This entry collects 8 point defects in crystals that contain tantalum. For each one, the distance to the site's neighbours, density of states near the Fermi level and substitution energy were calculated with r2SCAN, and the runs were done in VASP 6.6.1.

| crystal | crystal structure | defect | mean distance to neighbours (Å) | DOS within 0.4 eV of the Fermi level (states/eV per atom) | substitution energy (eV) |
|---|---|---|---|---|---|
| Ta | bcc | Y-doped, cell of 32 atoms | 2.965 | 1.26 | 2.01 |
| Ta15W | Pm-3m | Nb-doped, cell of 32 atoms | 2.885 | 1.21 | 0.02 |
| Ta6SiGe | Pm-3 | Al-doped, cell of 32 atoms | 2.907 | 0.90 | 0.45 |
| TaNbCo6 | Fm-3m | Mo-doped, cell of 32 atoms | 2.513 | 0.82 | 0.91 |
| TaPd3 | I4/mmm | Nb-doped, cell of 36 atoms | 2.789 | 0.38 | 0.15 |
| Ta3SiGe5 | C2 | Zr-doped, cell of 27 atoms | 2.817 | 0.29 | -0.91 |
| TiTaAl6 | P4/mmm | Sn-doped, cell of 32 atoms | 2.882 | 0.26 | 0.82 |
| ZrTa2C3 | P-3m1 | B-doped, cell of 36 atoms | 2.313 | 0.26 | 0.64 |

At 2.965 Å, Y-doped Ta tops the table in distance to the site's neighbours, while B-doped ZrTa2C3 sits at the bottom with 2.313 Å. Looking down the table, you will see that a larger distance to the site's neighbours mostly comes with a higher density of states near the Fermi level, although not in every case. A case that breaks the pattern is Mo-doped TaNbCo6. Its density of states near the Fermi level of 0.82 states/eV per atom is higher than the 0.26 states/eV per atom of Sn-doped TiTaAl6, and yet its distance to the site's neighbours, at 2.513 Å, is smaller than the 2.882 Å of Sn-doped TiTaAl6.

For the defect energies, the defects are neutral and the reference for exchanged atoms is the pure elements.